# Table of crystals that contain magnesium with their band gap and effective hole mass

I calculated the band gap and effective hole mass for 9 crystals that contain magnesium with LDA, using GPAW, and put the results in the table below. For the geometries, I used structures that had already been relaxed with PBEsol, a different method. The mean atomic mass column comes straight from the formula, not from the calculations.

| crystal | mean atomic mass (u) | band gap (eV) | hole mass (mₑ) |
|---|---|---|---|
| RbMg4ScAs4 (P2/m) | 53 | 0.3 | 0.201 |
| Mg4CI4 (I4/mmm) | 69 | 0.4 | 0.515 |
| Mg2Zn2Te3Se (Pm) | 80 | 0.6 | 0.262 |
| Mg2ZnCdSe4 (Pm) | 68 | 1.2 | 0.276 |
| MgSn2Br6 (P-31m) | 82 | 1.5 | 0.507 |
| MgZn3Cd2S6 (P31m) | 53 | 1.6 | 0.439 |
| MgPb2Br6 (P-31m) | 102 | 2.0 | 0.557 |
| Mg2BrCl3 (P-6m2) | 39 | 2.4 | 2.859 |
| MgCN2 (R-3m) | 16 | 3.6 | 1.171 |

Going up in band gap, the effective hole mass mostly goes up as well: a larger band gap tends to come with a larger effective hole mass. It doesn't hold for Mg2ZnCdSe4 and Mg4CI4. With 1.2 eV against 0.4 eV, Mg2ZnCdSe4 has the larger band gap of the two, yet its effective hole mass (0.276 mₑ) is smaller than that of Mg4CI4 (0.515 mₑ).